This table presents the maximum gap near the Fermi level and outward shift of the neighbours of 6 point defects in crystals that contain sulfur. The values were computed with AM05 using SIESTA.

```
crystal  crystal structure                                            defect  max. gap near the Fermi level (eV)  mean outward shift of neighbours (Å)
Rb2S          antifluorite                       S vacancy, cell of 23 atoms                                1.23                                 0.065
CdPbSeS                R3m                       S vacancy, cell of 27 atoms                                0.40                                −0.057
SnS2                     –         S-on-Sn antisite, sheet, cell of 36 atoms                                1.38                                −0.121
Bi3SbS6                  –  S vacancy (site 3 of 6), sheet, cell of 29 atoms                                0.98                                −0.232
Mg4CdS5                R3m         S vacancy (site 4 of 5), cell of 29 atoms                                2.37                                −0.313
CdS            zinc blende                       S vacancy, cell of 31 atoms                                1.93                                −0.468
```

As a rule, those crystals whose outward shift of the neighbours is larger have a maximum gap near the Fermi level that is smaller. An exception is the S vacancy in Rb2S compared with the S vacancy in CdPbSeS. Its outward shift of the neighbours is larger: 0.065 Å versus −0.057 Å. Its maximum gap near the Fermi level is larger: 1.23 eV versus 0.40 eV. The outward shift of the neighbours ranges from −0.468 Å for the S vacancy in CdS to 0.065 Å for the S vacancy in Rb2S. For the 3 crystals that contain cadmium, the outward shift of the neighbours averages −0.279 Å. The other crystals have a mean value of −0.096 Å.